The table lists the density of states near the Fermi level, Poisson's ratio and shear modulus of 6 crystals of three elements, calculated with PBE in VASP.

```
crystal	structure	DOS within 0.2 eV of the Fermi level (states/eV per atom)	Poisson's ratio	shear modulus (GPa)
AlNi2Mo	Heusler	0.87	0.404	40
TiZnNi2	Pmmm	0.85	0.354	47
Ti2ZnPd	P4mm	0.68	0.321	54
Al4Ni3Rh	Im-3m	0.55	0.344	58
TaMoC2	P4/mmm	0.47	0.260	188
HfWC2	P4/mmm	0.36	0.228	200
```

Reversing the order by density of states near the Fermi level gives the order by shear modulus, with no crystal out of place. AlNi2Mo has the highest density of states near the Fermi level in the table (0.87 states/eV per atom), and HfWC2 has the lowest (0.36 states/eV per atom). Averaged over the 3 crystals that contain nickel, the density of states near the Fermi level is 0.76 states/eV per atom. The remaining crystals average 0.50 states/eV per atom.